**Table of band gap and net spin moment per atom for crystals of space group R32 that contain oxygen**

This section reports band gap and net spin moment per atom of 8 crystals of space group R32 that contain oxygen, computed with SCAN in VASP. All calculations used geometries relaxed beforehand with PBE. The mean atomic mass requires no calculation beyond the formula of each crystal.

\begin{tabular}{lrrr}
\hline
crystal & band gap (eV) & net moment per atom (μB) & mean atomic mass (u) \\
\hline
CaHfRu2O6 & 0.000 & 0.000 & 51.67 \\
Sc2TiBiO6 & 0.000 & 0.098 & 44.28 \\
YSc2TiO6 & 0.913 & 0.100 & 32.27 \\
LuSc2TiO6 & 0.931 & 0.100 & 40.87 \\
Sc2TiAlO6 & 1.118 & 0.100 & 26.08 \\
LiVC2O6 & 0.000 & 0.200 & 17.79 \\
LiMnC2O6 & 0.000 & 0.400 & 18.19 \\
LiFeC2O6 & 1.224 & 0.500 & 18.28 \\
\hline
\end{tabular}

The net spin moment per atom and the mean atomic mass broadly move in opposite directions: a larger net spin moment per atom usually comes with a lower mean atomic mass. LiFeC2O6 and LiVC2O6 do not follow this tendency. LiFeC2O6 has the larger net spin moment per atom (0.500 μB against 0.200 μB), but its mean atomic mass (18.28 u) is higher than that of LiVC2O6 (17.79 u). The net spin moment per atom ranges from 0.000 μB for CaHfRu2O6 to 0.500 μB for LiFeC2O6. For the 3 crystals in the table that contain carbon, the net spin moment per atom averages 0.367 μB. The remaining crystals average 0.080 μB.